### Calculated maximum shift of a host atom and outward shift of the neighbours for point defects in crystals that contain sulfur

Using r2SCAN in VASP 6.6.1, we computed the maximum shift of a host atom and outward shift of the neighbours of 7 point defects in crystals that contain sulfur. The table summarizes these results.

| crystal | crystal structure | defect | max. shift of a host atom (Å) | mean outward shift of neighbours (Å) |
|---|---|---|---|---|
| NaYS2 | R-3m | Na-on-Y antisite, cell of 28 atoms | 0.11 | 0.107 |
| MoS2 | – | Mo vacancy, sheet, cell of 35 atoms | 0.10 | 0.086 |
| Mg2SnS3 | Immm | Sn vacancy, cell of 29 atoms | 0.18 | 0.034 |
| FeS2 | Pa-3 | S vacancy, cell of 23 atoms | 0.26 | -0.002 |
| Pb2TeS | R-3m | Te vacancy, cell of 27 atoms | 0.15 | -0.111 |
| Mg4TeSe2S | Cm | S vacancy, cell of 31 atoms | 0.32 | -0.176 |
| BeCd3Se2S2 | P3m1 | S vacancy (next to 4 Cd), cell of 31 atoms | 0.62 | -0.360 |

At 0.107 Å, the Na-on-Y antisite in NaYS2 shows the largest outward shift of the neighbours of the set. The S vacancy in BeCd3Se2S2 shows the smallest, with -0.360 Å. A larger maximum shift of a host atom usually goes with a smaller outward shift of the neighbours in this set. The Na-on-Y antisite in NaYS2 and the Mo vacancy in MoS2 form an exception. The Na-on-Y antisite in NaYS2 leads in maximum shift of a host atom, with 0.11 Å against 0.10 Å. Its outward shift of the neighbours is larger nonetheless, with 0.107 Å against 0.086 Å.